# Crystals that contain gallium: calculated minimum direct gaps

The following table gives the minimum direct gaps of 11 crystals that contain gallium, as calculated with r2SCANh in VASP. These calculations were performed on structures relaxed in advance with PBEsol. The mean atomic mass required no calculation of the crystal and was obtained from the formula alone.

| crystal | structure | mean atomic mass (u) | minimum direct gap (eV) |
|---|---|---|---|
| GaAgHg2Te4 | I-4 | 136 | 0.522 |
| GaInSb2 | R3m | 107 | 0.302 |
| Sc2GaInSe6 | R3 | 75 | 1.367 |
| GaCuSeS | Cc | 61 | 1.622 |
| GaB2As3 | Imm2 | 53 | 1.602 |
| Ga2InN3 | R3 | 49 | 1.909 |
| InGaZnO4 | R3m | 45 | 2.621 |
| GaCuO2 | P6_3/mmc | 41 | 3.260 |
| Ga3AlN4 | P3m1 | 37 | 3.545 |
| ScAl2GaN4 | P-42m | 28 | 4.686 |
| ScGaB2N4 | P-42m | 24 | 3.725 |

Crystals with a larger minimum direct gap generally had a lower mean atomic mass. A comparison of GaAgHg2Te4 and GaInSb2 gave a contrary result: GaAgHg2Te4 had a larger minimum direct gap (0.522 eV, against 0.302 eV for GaInSb2), but its mean atomic mass was higher (136 u, against 107 u). Separating the 4 crystals that contain nitrogen from the others gave a mean minimum direct gap of 3.466 eV for the former and 1.614 eV for the latter.

The calculations gave no indication of whether every crystal considered could be synthesized. Some were known only as hypothetical structures.